## Point defects in crystals that contain arsenic compared by maximum gap near the Fermi level, change in volume per atom and distance to the site's neighbours

Below are maximum gap near the Fermi level, change in volume per atom and distance to the site's neighbours of 11 point defects in crystals that contain arsenic, calculated with r2SCAN using VASP.

| crystal | crystal structure | defect | max. gap near the Fermi level (eV) | change in volume (%) | mean distance to neighbours (Å) |
|---|---|---|---|---|---|
| AlIn3Sb2As2 | C2 | 12.5% Si | 0.558 | -1.534 | 2.565 |
| In6AsN5 | R3 | 8.33% Ti | 0.253 | -1.314 | 1.975 |
| Al5InSb3As3 | P3m1 | Si-doped, cell of 48 atoms | 0.314 | -0.813 | 2.428 |
| AlGaIn2As4 | P3m1 | Zn-doped, cell of 32 atoms | 0.411 | -0.374 | 2.485 |
| In2AsP | R3m | Sn-doped, cell of 28 atoms | 0.328 | 1.320 | 2.618 |
| Ga2AsP | P-4m2 | Sb-doped, cell of 32 atoms | 1.283 | 1.597 | 2.574 |
| B3AsP2 | Imm2 | Sn-doped, cell of 30 atoms | 1.050 | 1.784 | 2.210 |
| Ga3AlAs4 | P3m1 | Bi-doped, cell of 32 atoms | 0.716 | 2.179 | 2.628 |
| B2SbAs | R3m | Si-doped, cell of 32 atoms | 0.453 | 2.699 | 2.392 |
| AlGa2As2N | I-4m2 | Pb-doped, cell of 30 atoms | 0.372 | 2.966 | 2.498 |
| Al5GaAs6 | Cm | 20% Pb | 0.280 | 7.033 | 2.755 |

In this set, the change in volume per atom shows no clear trend with the maximum gap near the Fermi level. Sb-doped Ga2AsP has the largest maximum gap near the Fermi level (1.283 eV), In6AsN5 with 8.33% Ti the smallest (0.253 eV).